Computed formation energy and mean nearest-neighbour distance of crystals that contain silicon

For 14 crystals that contain silicon we compute the formation energy and mean nearest-neighbour distance with rVV10 in the unnamed code. The table gives the values.

```
crystal,structure,formation energy (eV/atom),mean nearest-neighbour distance (Å)
TaSi2C3,P3m1,0.4868,1.873
HfSi2C3,P3m1,0.4462,1.891
ZrSi2C3,P3m1,0.4447,1.893
TiSi2C3,P3m1,0.3743,1.845
Si3Ge2SnC2,P3m1,0.2086,2.165
Pt2Si3Sn2C3,P3m1,0.1025,2.101
Si4GeC3,P3m1,0.0528,1.969
Si3GeSnC3,P3m1,0.0051,2.026
Si5GeC4,R3m,-0.0110,1.956
Hf2Si4C5,R-3m,-0.1675,2.002
Ti2Si4C5,R-3m,-0.2133,1.959
SiSe2,CdI2 type,-0.2311,2.511
ZnAlGaSiAs4,I-4,-0.2889,2.439
Al2Si2TeS,P2/m,-0.4664,2.414
```

Among the crystals, TaSi2C3 reaches the highest formation energy with 0.4868 eV/atom, while Al2Si2TeS shows the lowest formation energy with -0.4664 eV/atom. Sorting by formation energy, we find that the mean nearest-neighbour distance mostly falls as the formation energy rises. A comparison of Si3Ge2SnC2 and Ti2Si4C5 runs against this tendency. Si3Ge2SnC2 has the higher formation energy of the two (0.2086 eV/atom against -0.2133 eV/atom), while its mean nearest-neighbour distance (2.165 Å) is larger than that of Ti2Si4C5 (1.959 Å). Grouping the 11 crystals that contain carbon gives a mean formation energy of 0.1572 eV/atom. Outside this group the mean is -0.3288 eV/atom.